# Distance to the site's neighbours, maximum atomic spin moment and density of states near the Fermi level for a set of point defects in crystals that contain iron

Calculations with rev-vdW-DF2 in VASP 6.6.1 gave the distance to the site's neighbours, maximum atomic spin moment and density of states near the Fermi level of 9 point defects in crystals that contain iron, which are listed here.

| crystal | crystal structure | defect | mean distance to neighbours (Å) | max. spin moment of an atom (μB) | DOS within 0.4 eV of the Fermi level (states/eV per atom) |
|---|---|---|---|---|---|
| Fe2AsCl | P4mm | 12.5% S | 2.2374 | 2.271 | 0.594 |
| FeTe | Cmme | Ga-doped, −2.4% biaxial strain in the (001) plane, cell of 32 atoms | 2.5984 | 1.986 | 0.860 |
| Fe2AsI | P4mm | 25% Sn | 2.6360 | 2.275 | 0.709 |
| NbFeSe4 | P-6m2 | Co-doped, cell of 24 atoms | 2.4008 | 1.599 | 0.691 |
| FeBr2 | CdI2 type | 25% Ag | 2.7581 | 3.563 | 0.854 |
| Fe3Co | P4/mmm | 25% Pd | 2.5383 | 2.621 | 0.783 |
| FeI2 | CdI2 type | Cu-doped, cell of 24 atoms | 2.8024 | 3.379 | 1.037 |
| FeCuSe2 | P4/nmm | 12.5% Co | 2.4830 | 1.480 | 0.875 |
| VFeN2Cl2 | P-6m2 | 12.5% S | 2.4326 | 3.391 | 0.321 |

The highest density of states near the Fermi level in the table belongs to Cu-doped FeI2, at 1.037 states/eV per atom. The lowest density of states near the Fermi level belongs to VFeN2Cl2 with 12.5% S, at 0.321 states/eV per atom. The density of states near the Fermi level and the distance to the site's neighbours generally rise together across the table. The tendency does not hold for FeCuSe2 with 12.5% Co and Fe2AsI with 25% Sn. The density of states near the Fermi level of FeCuSe2 with 12.5% Co is higher, 0.875 states/eV per atom against 0.709 states/eV per atom, but its distance to the site's neighbours, 2.4830 Å, is smaller than that of Fe2AsI with 25% Sn, 2.6360 Å.